This entry collects maximum atomic spin moment, distance to the site's neighbours and substitution energy of 6 iron-doped crystals, each obtained with PBEsol in the unnamed code.

| crystal | crystal structure | defect | max. spin moment of an atom (μB) | mean distance to neighbours (Å) | substitution energy (eV) |
|---|---|---|---|---|---|
| Mn2AlB2 | Cmmm | Fe-doped, cell of 25 atoms | 1.179 | 2.12 | 0.23 |
| Cu3AuSn4 | P-3m1 | Fe-doped, cell of 32 atoms | 1.377 | 2.61 | 0.51 |
| TiAs | NiAs type | Fe-doped, −0.8% biaxial strain in the (0001) plane, cell of 36 atoms | 2.074 | 2.49 | 2.07 |
| Al2Pt | antifluorite | Fe-doped, cell of 48 atoms | 0.946 | 2.45 | 2.69 |
| AlIr | CsCl type | Fe-doped, cell of 32 atoms | 3.078 | 2.60 | 1.98 |
| W | bcc | Fe-doped, cell of 32 atoms | 2.232 | 2.71 | 0.78 |

As a rule, though not strictly, maximum atomic spin moments and distances to the site's neighbours rise together in this table. Fe-doped Mn2AlB2 and Fe-doped Al2Pt go against this tendency: Fe-doped Mn2AlB2 has the larger maximum atomic spin moment (1.179 μB against 0.946 μB), yet its distance to the site's neighbours is smaller (2.12 Å against 2.45 Å). The distance to the site's neighbours ranges from 2.12 Å for Fe-doped Mn2AlB2 to 2.71 Å for Fe-doped W. The 3 crystals that contain aluminium have a mean distance to the site's neighbours of 2.39 Å, the others one of 2.60 Å.